Degree of spin polarisation near the Fermi level, maximum atomic spin moment and Fermi velocity of crystals that contain palladium

The table that follows gathers 17 crystals that contain palladium together with their degree of spin polarisation near the Fermi level, maximum atomic spin moment and Fermi velocity. The values are not measured but calculated, with PBE as implemented in SIESTA 5.4.2. Before these calculations, I relaxed the structures with a different method, PBEsol. Note that only the mean atomic mass is not calculated here: it is determined by the formula.

```
crystal,degree of spin polarisation (%),max. spin moment of an atom (μB),mean Fermi velocity (×10⁵ m/s),mean atomic mass (u)
MnPd3 (Cu3Au type),13,3.9,3.438,93.5
MnCoNiPd (Pmm2),49,3.5,3.063,69.7
FeCoPd2 (Heusler),87,3.2,2.130,81.9
FeCoCuPd (Pmmm),66,3.0,3.050,71.2
FePd (P4/mmm),59,2.9,4.881,81.1
MnFeCoPd (Pmmm),16,2.9,2.674,69.0
Fe2PdPt (Pmmm),50,2.9,4.544,103.3
Fe3Pd (Fm-3m),71,2.9,2.557,68.5
Fe2Pd (I4/mmm),61,2.8,3.540,72.7
CoNiPd (I4mm),69,1.8,3.161,74.7
Co3Pd (Pmmm),74,1.8,2.947,70.8
Co2NiPd (Pmmm),77,1.8,2.697,70.7
CoNi2Pd (P-6m2),71,1.8,2.801,70.7
NiPd (R-3m),79,0.8,2.926,82.6
Ni2PdPt (R-3m),75,0.8,2.982,104.7
Ni2Pd (Immm),82,0.7,2.489,74.6
AlGaCoPd (P4mm),10,0.5,5.464,65.5
```

On the whole, crystals with a higher Fermi velocity have a lower degree of spin polarisation near the Fermi level, although there are exceptions. A counterexample: CoNiPd (Fermi velocity 3.161 ×10⁵ m/s, degree of spin polarisation near the Fermi level 69 %) and MnFeCoPd (Fermi velocity 2.674 ×10⁵ m/s, degree of spin polarisation near the Fermi level 16 %). The Fermi velocity of CoNiPd is higher, yet its degree of spin polarisation near the Fermi level is higher. NiPd and Fe3Pd also run against the tendency: the Fermi velocity is 2.926 ×10⁵ m/s for NiPd and 2.557 ×10⁵ m/s for Fe3Pd, yet the degree of spin polarisation near the Fermi level is 79 % for NiPd and 71 % for Fe3Pd, so the degree of spin polarisation near the Fermi level of NiPd is higher. Similar Fermi velocities do not imply similar degrees of spin polarisation near the Fermi level, as MnFeCoPd and Co2NiPd show: 2.674 ×10⁵ m/s and 2.697 ×10⁵ m/s in Fermi velocity, but 16 % and 77 % in degree of spin polarisation near the Fermi level.